### Shear modulus, density and elastic constant C11 of crystals of two elements

This section reports the shear modulus, density and elastic constant C11 of 12 crystals of two elements. The values were computed at the PET-OMAD-S level using UPET.

```
crystal               shear modulus (GPa)  density (g/cm³)  C11 (GPa)
MgHg (CsCl type)                       15            9.213         63
LiAl (Fd-3m)                           32            1.787         69
WS3 (P4/nmm)                           12            4.083         87
Mg2Ge (antifluorite)                   35            3.132         96
Li3Al2 (R-3m)                          32            1.559        104
Si5Ge3 (P-43m)                         47            3.559        125
LiAg7 (Fm-3m)                          36            9.682        129
Al2Cu (I4/mcm)                         35            4.498        151
InNi (CsCl type)                       39            9.658        151
TaC (zinc blende)                      72           11.646        308
ZrBe12 (I4/mmm)                       117            2.843        323
NiRu (P4/mmm)                         127           11.116        411
```

- The elastic constant C11 ranges from 63 GPa for MgHg to 411 GPa for NiRu.
- The shear modulus and the elastic constant C11 tend to increase together.
- Si5Ge3 and Al2Cu run against this tendency. Si5Ge3 has the higher shear modulus (47 GPa against 35 GPa), yet its elastic constant C11 is lower (125 GPa against 151 GPa).